Density and lattice parameter a for a set of crystals of space group P4mm that contain nitrogen

For 10 crystals of space group P4mm that contain nitrogen, the density and lattice parameter a were calculated with r2SCAN using VASP. The values are given below. No calculation is needed for the mean atomic mass, which is fixed by the formula of each crystal.

```json
[
  {"crystal": "Y3In2BN6", "density (g/cm³)": 6.16, "a (Å)": 3.4999, "mean atomic mass (u)": 49.27},
  {"crystal": "Y3GaIn2N6", "density (g/cm³)": 6.74, "a (Å)": 3.4016, "mean atomic mass (u)": 54.18},
  {"crystal": "YScGa2N4", "density (g/cm³)": 5.91, "a (Å)": 3.2843, "mean atomic mass (u)": 41.17},
  {"crystal": "ScGa2InN4", "density (g/cm³)": 6.77, "a (Å)": 3.1675, "mean atomic mass (u)": 44.41},
  {"crystal": "ZrTaNb2N4", "density (g/cm³)": 9.66, "a (Å)": 3.1155, "mean atomic mass (u)": 64.25},
  {"crystal": "ScAl2InN4", "density (g/cm³)": 5.40, "a (Å)": 3.1082, "mean atomic mass (u)": 33.72},
  {"crystal": "HfTaNb2N4", "density (g/cm³)": 11.43, "a (Å)": 3.1012, "mean atomic mass (u)": 75.16},
  {"crystal": "Ta3Nb3CN5", "density (g/cm³)": 11.42, "a (Å)": 3.0988, "mean atomic mass (u)": 75.30},
  {"crystal": "TiTaNb2N4", "density (g/cm³)": 9.34, "a (Å)": 3.0598, "mean atomic mass (u)": 58.83},
  {"crystal": "Ta3Cr3W2N4", "density (g/cm³)": 13.79, "a (Å)": 3.0049, "mean atomic mass (u)": 93.55}
]
```

Where a crystal has a larger lattice parameter a than another, its density is in most cases lower. Exceptions exist, such as Y3GaIn2N6 compared with ScAl2InN4. The lattice parameter a of Y3GaIn2N6 (3.4016 Å) is larger than that of ScAl2InN4 (3.1082 Å), but its density (6.74 g/cm³) is higher than 5.40 g/cm³. A mean lattice parameter a of 3.3953 Å is obtained for the 3 crystals that contain yttrium, compared with 3.0937 Å for the others.